## Calculated band gap and formation energy for crystals that contain lutetium

For 17 crystals that contain lutetium, band gap and formation energy were calculated with r2SCAN in GPAW 26.7.0. The table sums up what came out. Keep in mind that the mean atomic mass is taken from the formula rather than calculated.

| crystal | structure | mean atomic mass (u) | band gap (eV) | formation energy (eV/atom) |
|---|---|---|---|---|
| LuZrNO2 | Pmma | 62 | 1.44 | -2.58 |
| Lu4AsPSe3 | P-6m2 | 116 | 0.00 | -1.53 |
| LuSc2AlN4 | I-4m2 | 43 | 0.65 | -1.80 |
| LuTaO4 | Imm2 | 70 | 2.68 | -3.39 |
| LuOF | R-3m | 70 | 5.68 | -4.13 |
| LuI2 | fluorite | 143 | 0.00 | -1.06 |
| LuYMgOs | F-43m | 120 | 0.00 | -0.19 |
| Lu2Zn17 | R-3m | 77 | 0.00 | -0.23 |
| CsLuS2 | R-3m | 93 | 2.44 | -2.11 |
| LuPb2AsSe6 | P4/mmm | 114 | 0.00 | -0.40 |
| LuScOs4 | P6_3mc | 163 | 0.00 | -0.43 |
| Rb2LuTlCl6 | P4/mmm | 76 | 0.70 | -2.03 |
| LuYO3 | R32 | 62 | 4.85 | -3.83 |
| Lu2ScInN4 | I-4m2 | 71 | 1.06 | -1.52 |
| LuGa3Te4 | I422 | 112 | 0.00 | -0.41 |
| Lu2TaNbO8 | I-4m2 | 63 | 4.79 | -3.34 |
| LaLu2ScS6 | Pmn2_1 | 73 | 2.28 | -2.32 |

For formation energy, the range runs from -4.13 eV/atom for LuOF up to -0.19 eV/atom for LuYMgOs. In most cases a higher formation energy goes along with a smaller band gap. CsLuS2 and LuZrNO2 are a case where it does not hold. CsLuS2 has -2.11 eV/atom for formation energy and LuZrNO2 has -2.58 eV/atom, yet the band gap of CsLuS2 is larger, at 2.44 eV against 1.44 eV. Averaged over the 5 crystals that contain oxygen, the formation energy is -3.45 eV/atom. The others average -1.17 eV/atom.